## A table of computed work function and surface energy for films with (100) faces that contain titanium

Using PBEsol in Quantum ESPRESSO 7.5, we computed the work function and surface energy of 16 films with (100) faces that contain titanium. The table summarizes these results.

```
crystal         crystal structure    film  work function (eV)  surface energy (J/m²)
Ti2N(100)                  rutile   9.8 Å               3.368                  3.107
TiNb(100)                    Cmmm   6.4 Å               3.551                  2.209
HfTi(100)                      C2   6.6 Å               3.770                  2.238
TiMoN(100)                  I-4m2   4.2 Å               3.820                  2.029
TiNbSi3Ge(100)                 C2   8.4 Å               4.363                  2.048
ZrHfTi4N6(100)               C2/m  13.8 Å               3.363                  2.995
TiAu4(100)                   I4/m  12.9 Å               5.112                  1.887
TiNiSi2(100)               Pmn2_1   5.7 Å               4.485                  1.683
TiGaSb(100)                  Fdd2   3.9 Å               4.487                  1.236
TiSi2(100)                   Fddd   7.1 Å               3.987                  2.375
Ti2W3(100)                   C2/m   6.4 Å               4.451                  3.587
TiAl2Cu(100)               Pmn2_1   4.1 Å               4.395                  1.701
HfTiN2(100)                  C2/m   9.3 Å               3.475                  2.874
TiSi(100)                    Cmmm   9.0 Å               3.931                  1.802
HfTiSi2(100)               Pmn2_1   5.5 Å               4.003                  2.122
TiIrO4(100)                  Cmmm  12.8 Å               5.892                  1.437
```

We observe an inverse trend between the work function and the surface energy. Exceptions may occur. Ti2W3(100) and TiNb(100) form an exception. Ti2W3(100) leads in work function, with 4.451 eV against 3.551 eV. Its surface energy is higher nonetheless, with 3.587 J/m² against 2.209 J/m². The 4 crystals that contain nitrogen have a mean work function of 3.506 eV. The remaining crystals average 4.369 eV.